### Results for crystals of space group P2 that contain oxygen: lattice parameter c and lattice parameter b

In the table I have put together the lattice parameter c and lattice parameter b of 6 crystals of space group P2 that contain oxygen. I calculated every value myself in VASP at the SCAN level.

| crystal | c (Å) | b (Å) |
|---|---|---|
| ZrSiGeO6 | 5.6508 | 6.1292 |
| HfSiGeO6 | 5.5946 | 6.0853 |
| SiGePbO6 | 5.5107 | 6.0017 |
| LuTa2AlO8 | 5.0520 | 5.6362 |
| LaLuTa2O8 | 5.3473 | 5.5842 |
| LuYTa2O8 | 5.2714 | 5.4052 |

At the top of the range for lattice parameter c is ZrSiGeO6 with 5.6508 Å, and at the bottom is LuTa2AlO8 with 5.0520 Å. Crystals with a larger lattice parameter b mostly have a larger lattice parameter c as well, though this is a tendency and not a strict rule. For LuTa2AlO8 and LaLuTa2O8, the relation is reversed. The lattice parameter b of LuTa2AlO8 is larger (5.6362 Å against 5.5842 Å), but its lattice parameter c is smaller (5.0520 Å against 5.3473 Å). For the 3 crystals that contain germanium, I got a mean lattice parameter c of 5.5854 Å, compared with 5.2236 Å for all other crystals in the table.